Computed band gap, electron affinity and ionisation energy of films that contain magnesium

Each row is one of 13 films that contain magnesium. The columns give the band gap, electron affinity and ionisation energy. These are calculated values, obtained with PBE in VASP. The crystal structures were relaxed with PBEsol before these calculations.

```json
[
  {"crystal": "MgGeN2(100)", "crystal structure": "Pna2_1", "film": "11.0 Å", "band gap (eV)": 1.4, "electron affinity (eV)": 3.43, "ionisation energy (eV)": 4.814},
  {"crystal": "MgSiN2(110)", "crystal structure": "I-42d", "film": "8.1 Å", "band gap (eV)": 2.5, "electron affinity (eV)": 2.75, "ionisation energy (eV)": 5.278},
  {"crystal": "Mg2As2O7(110)", "crystal structure": "C2/m", "film": "10.2 Å", "band gap (eV)": 3.5, "electron affinity (eV)": 4.16, "ionisation energy (eV)": 7.643},
  {"crystal": "Mg3P2(11-20)", "crystal structure": "P-3m1", "film": "6.2 Å", "band gap (eV)": 0.7, "electron affinity (eV)": 3.94, "ionisation energy (eV)": 4.630},
  {"crystal": "Mg3H2Cl4(100)", "crystal structure": "–", "film": "7 Å, Cl at the surface", "band gap (eV)": 4.5, "electron affinity (eV)": 2.90, "ionisation energy (eV)": 7.414},
  {"crystal": "Mg3Zn2O5(110)", "crystal structure": "I4/mmm", "film": "6.4 Å", "band gap (eV)": 2.2, "electron affinity (eV)": 2.73, "ionisation energy (eV)": 4.902},
  {"crystal": "MgZn2O3(11-20)", "crystal structure": "P3m1", "film": "9.7 Å", "band gap (eV)": 1.6, "electron affinity (eV)": 3.96, "ionisation energy (eV)": 5.608},
  {"crystal": "MgZnPI(11-20)", "crystal structure": "P3m1", "film": "4.3 Å", "band gap (eV)": 2.3, "electron affinity (eV)": 3.28, "ionisation energy (eV)": 5.566},
  {"crystal": "MgSiO3(100)", "crystal structure": "C2/m", "film": "5.2 Å", "band gap (eV)": 2.9, "electron affinity (eV)": 3.37, "ionisation energy (eV)": 6.308},
  {"crystal": "CaMgTe2(110)", "crystal structure": "–", "film": "9 Å, Mg at the surface", "band gap (eV)": 0.9, "electron affinity (eV)": 4.15, "ionisation energy (eV)": 5.072},
  {"crystal": "MgSnS2(001)", "crystal structure": "–", "film": "10 Å, Sn at the surface", "band gap (eV)": 0.7, "electron affinity (eV)": 3.57, "ionisation energy (eV)": 4.243},
  {"crystal": "MgO(10-10)", "crystal structure": "–", "film": "12 Å, Mg at the surface", "band gap (eV)": 3.1, "electron affinity (eV)": 2.16, "ionisation energy (eV)": 5.295},
  {"crystal": "MgS(001)", "crystal structure": "–", "film": "10 Å, Mg at the surface", "band gap (eV)": 2.9, "electron affinity (eV)": 2.61, "ionisation energy (eV)": 5.561}
]
```

In most cases, the band gap is larger where the ionisation energy is higher. This is a tendency, not a rule. MgZn2O3(11-20) is an exception. Its ionisation energy is higher than that of MgSiN2(110) (5.608 eV against 5.278 eV). Yet its band gap is smaller: 1.6 eV against 2.5 eV.